The maximum shift of a host atom, maximum gap near the Fermi level and defect formation energy shown here were calculated for 8 point defects in crystals that contain gallium with the unnamed plane-wave code at the rVV10 level.

```
crystal        crystal structure                                             defect  max. shift of a host atom (Å)  max. gap near the Fermi level (eV)  defect formation energy (eV)
AlGa7Se5S3                  P3m1   S-on-Se antisite (site 5 of 5), cell of 48 atoms                           0.06                                0.72                          -0.4
Ga8Se5S3                    P3m1   Se-on-S antisite (site 1 of 3), cell of 48 atoms                           0.06                                0.50                           0.3
Al3Ga5Se4S4                 P3m1  Al-on-Ga antisite (site 2 of 5), cell of 48 atoms                           0.08                                0.75                          -0.4
GaInSeS                    P-6m2                In-on-Ga antisite, cell of 32 atoms                           0.17                                0.31                           0.3
GaIn3Se3S                   P3m1                        S vacancy, cell of 31 atoms                           0.23                                0.31                           2.5
Li3AlGa2Se3S3                 Cm                  Al interstitial, cell of 37 atoms                           0.50                                0.32                           0.4
Ga4TeSe3                    P3m1         Se vacancy (site 3 of 3), cell of 31 atoms                           0.58                                0.26                           2.7
AlGa2Te3                    C2/m                  Xe interstitial, cell of 37 atoms                           1.41                                0.28                           3.4
```

The Al-on-Ga antisite in Al3Ga5Se4S4 has the largest maximum gap near the Fermi level in the table (0.75 eV), and the Se vacancy in Ga4TeSe3 has the smallest maximum gap near the Fermi level (0.26 eV). Most crystals with a larger maximum gap near the Fermi level have a lower defect formation energy, with some exceptions. Compare the Al interstitial in Li3AlGa2Se3S3 and the In-on-Ga antisite in GaInSeS. With 0.32 eV, the maximum gap near the Fermi level of the Al interstitial in Li3AlGa2Se3S3 is larger than the 0.31 eV of the In-on-Ga antisite in GaInSeS, yet its defect formation energy, 0.4 eV, is higher than 0.3 eV.